Crystals that contain zirconium: calculated bulk modulus and density

The table lists the bulk modulus and density of 10 crystals that contain zirconium, calculated at the PET-OMat-S level with UPET 0.3.1.

```
crystal        structure  bulk modulus (GPa)  density (g/cm³)
ZrTi2V2N5             Cm                 246            6.004
ZrTi2WSi4             Pm                 160            6.546
Zr3HfAl4N8         P-3m1                 227            6.576
Zr4TiN5             C2/m                 233            6.859
ZrTi2Nb2N5           R3m                 267            6.884
Zr4In2FeCo2Ni       Amm2                 123            7.982
ZrHf2Ge2O10          R3m                 227            8.033
Zr4Fe3Mo5           C2/m                 155            8.378
YZrCu2Ru2           P3m1                 129            8.427
LaZrHf2             Pmm2                  64            9.595
```

In general, the bulk modulus is lower where the density is higher, although the relation is not strict. A counterexample is given by ZrTi2Nb2N5 and ZrTi2WSi4. With a density of 6.884 g/cm³, ZrTi2Nb2N5 exceeds ZrTi2WSi4 (6.546 g/cm³) in this respect, but its bulk modulus, 267 GPa, is higher than the 160 GPa found for ZrTi2WSi4. Of all entries, LaZrHf2 shows the highest density, 9.595 g/cm³, whereas the density of ZrTi2V2N5, 6.004 g/cm³, is the lowest.